The table lists 7 point defects in crystals that contain zinc with their outward shift of the neighbours and gap between filled and empty levels, calculated with PBE in the unnamed plane-wave code.

| crystal | crystal structure | defect | mean outward shift of neighbours (Å) | gap between filled and empty levels (eV) |
|---|---|---|---|---|
| MgZn2CdTe4 | P-4m2 | Cd-on-Te antisite (next to 2 Cd and 2 Zn), cell of 32 atoms | 0.038 | 0.000 |
| Zn2Al3InO8 | Cm | Al vacancy (site 2 of 3), cell of 27 atoms | 0.309 | 0.000 |
| MgZn3Cd2O6 | Cm | Cd-on-Zn antisite (site 1 of 3), cell of 36 atoms | 0.179 | 0.468 |
| Mg3Zn5O8 | Cm | Mg-on-Zn antisite (site 2 of 4), cell of 32 atoms | −0.015 | 1.692 |
| ZnHgSiSe4 | I-4 | Si vacancy, cell of 34 atoms | −0.517 | 1.146 |
| Zn2TeSe | P3m1 | Se-on-Zn antisite (next to 1 Se and 3 Te), cell of 36 atoms | 0.148 | 0.218 |
| Zn3Hg3Te2Se3S | P31m | Se vacancy, cell of 35 atoms | −0.240 | 0.580 |

The 3 crystals that contain tellurium have a mean gap between filled and empty levels of 0.266 eV, the others one of 0.827 eV. Comparing any two crystals, the one with the larger outward shift of the neighbours usually has the smaller gap between filled and empty levels. The tendency does not hold for the Cd-on-Zn antisite in MgZn3Cd2O6 and the Cd-on-Te antisite in MgZn2CdTe4. Although the Cd-on-Zn antisite in MgZn3Cd2O6 has the larger outward shift of the neighbours, 0.179 Å compared with 0.038 Å, its gap between filled and empty levels of 0.468 eV is larger than the 0.000 eV of the Cd-on-Te antisite in MgZn2CdTe4.